Listed here are 9 films with (11-20) faces together with their electron affinity, ionisation energy and band gap, which were obtained from PBEsol calculations in VASP. Before these calculations, the structures had been relaxed with PBE.

```
crystal,crystal structure,film,electron affinity (eV),ionisation energy (eV),band gap (eV)
BaCd2TeC(11-20),P3m1,4.4 Å,2.8,3.468,0.69
ZnTe(11-20),wurtzite,8.7 Å,3.4,5.413,1.97
SnPbSeS(11-20),R3m,8.5 Å,3.6,4.569,1.01
CdPbTeS(11-20),R3m,8.5 Å,3.6,5.312,1.74
MgCdTe2(11-20),P3m1,7.0 Å,3.6,5.673,2.07
Al2TeC(11-20),R3m,9.2 Å,4.0,4.488,0.45
Cd5Te2Se2S(11-20),R3m,6.7 Å,4.2,5.575,1.41
Al2AsP(11-20),P3m1,5.9 Å,4.5,5.584,1.06
In2PN(11-20),P3m1,9.7 Å,4.8,5.099,0.31
```

Of all entries, In2PN(11-20) has the smallest band gap at 0.31 eV, whereas MgCdTe2(11-20) reaches 2.07 eV, the largest band gap listed. Moving to entries with a higher ionisation energy, one usually finds that the band gap is larger as well. This does not hold for Al2AsP(11-20) compared with ZnTe(11-20). With a higher ionisation energy, 5.584 eV versus 5.413 eV, Al2AsP(11-20) nonetheless has a smaller band gap, 1.06 eV versus 1.97 eV. Another exception concerns In2PN(11-20) and BaCd2TeC(11-20): In2PN(11-20) has the higher ionisation energy of the two (5.099 eV versus 3.468 eV), yet its band gap (0.31 eV) is smaller than that of BaCd2TeC(11-20) (0.69 eV). A mean band gap of 1.39 eV is found for the 6 entries that contain tellurium, while the remaining entries give 0.79 eV.